We list 13 films with (001) faces in the table below. Each row shows the surface energy and work function of one crystal. These values were computed with PBEsol in Quantum ESPRESSO 7.5.

| crystal | crystal structure | film | surface energy (J/m²) | work function (eV) |
|---|---|---|---|---|
| CoCu5(001) | P2/m | 12.4 Å | 1.73 | 5.0 |
| NbC(001) | rock salt | 6.7 Å | 1.71 | 3.6 |
| Pt(001) | fcc | 13.7 Å | 2.30 | 5.8 |
| Ni3Sn2Sb2(001) | C2/m | 5.1 Å | 0.80 | 4.3 |
| TiTa2Si6(001) | C222 | 6.6 Å | 2.63 | 4.2 |
| TiAl2(001) | I4_1/amd | 6.0 Å | 1.77 | 4.3 |
| NiGe(001) | Pnma | 5.7 Å | 1.59 | 4.4 |
| Zn2Al3(001) | Immm | 21.2 Å | 1.07 | 4.2 |
| PdSe2(001) | Pa-3 | 9.4 Å | 0.35 | 4.8 |
| Co4Ru(001) | C2/m | 15.8 Å | 3.11 | 4.4 |
| Ag(001) | fcc | 6.2 Å | 1.13 | 4.5 |
| ReTeS(001) | F-43m | 15.0 Å | 0.64 | 4.8 |
| MoP4(001) | C2/c | 5.4 Å | 1.24 | 5.0 |

No clear link between the work function and the surface energy appears in this table. No crystal in the table has a work function above that of Pt(001), which is 5.8 eV. None has a work function below that of NbC(001), which is 3.6 eV.